This table presents the effective electron mass, formation energy and mean nearest-neighbour distance of 7 crystals that contain nitrogen. The values were computed with revPBE using VASP.

```
crystal,structure,electron mass (mₑ),formation energy (eV/atom),mean nearest-neighbour distance (Å)
Zr2Si3GeN8,R-3m,0.558,-0.608,1.97
Zr3Si3N8,R-3m,0.521,-0.818,1.99
AlBAsN,R3m,0.359,-0.485,1.81
YSc2InN4,I4/mmm,0.340,-1.092,2.34
YSc2GaN4,I4/mmm,0.325,-1.139,2.21
YSc2AlN4,I4/mmm,0.272,-1.376,2.16
ZrSi3Ge2N8,R-3m,0.230,-0.397,1.92
```

The extremes of the effective electron mass in this set are Zr2Si3GeN8, at 0.558 mₑ, and ZrSi3Ge2N8, at 0.230 mₑ, the former being the largest and the latter the smallest. No clear relation between the formation energy and the effective electron mass appears in this table.

Splitting the table into the 3 crystals that contain zirconium and the remainder gives mean effective electron masses of 0.436 mₑ and 0.324 mₑ, respectively. A steady rise in the effective electron mass is seen down the group in the series YSc2AlN4 0.272 mₑ, YSc2GaN4 0.325 mₑ, YSc2InN4 0.340 mₑ.